**Table of gap between filled and empty levels and distance to the site's neighbours for point defects in crystals that contain oxygen**

For 14 point defects in crystals that contain oxygen, the table gives the gap between filled and empty levels and distance to the site's neighbours, all calculated in the unnamed plane-wave code at the r2SCAN level.

\begin{tabular}{lrrrr}
\hline
crystal & crystal structure & defect & gap between filled and empty levels (eV) & mean distance to neighbours (Å) \\
\hline
La3SbO3 & C2/m & 25\% Ge & 0.0 & 3.793 \\
Y2O3 & R-3c & Cl-doped, cell of 30 atoms & 0.0 & 2.751 \\
SnO2 & rutile & 3.12\% As & 0.4 & 2.413 \\
PbO2 & rutile & 12.5\% C & 0.0 & 2.287 \\
TiZnO3 & R-3 & 25\% Cd & 3.5 & 2.280 \\
ZrHfO4 & I-4m2 & 11.1\% Y & 0.0 & 2.222 \\
ZrO2 & I4\_1/amd & 25\% F & 0.0 & 2.195 \\
Cu2O & Pn-3m & Ga-doped, cell of 24 atoms & 0.7 & 2.189 \\
MnNiHO3 & Cmc2\_1 & Ag-doped, cell of 24 atoms & 0.3 & 2.129 \\
LiO & P6\_3/mmc & Co-doped, cell of 72 atoms & 0.8 & 2.085 \\
GeSnO4 & Cmmm & Sb-doped, cell of 24 atoms & 0.0 & 2.040 \\
MgZn4O5 & R3m & 25\% Ga & 0.0 & 1.963 \\
ZnCdO2 & P3m1 & Al-doped, cell of 48 atoms & 0.0 & 1.786 \\
CaCO3 & R-3c & N-doped, cell of 40 atoms & 2.3 & 1.310 \\
\hline
\end{tabular}

Knowing the gap between filled and empty levels of a crystal here doesn't tell you much about its distance to the site's neighbours.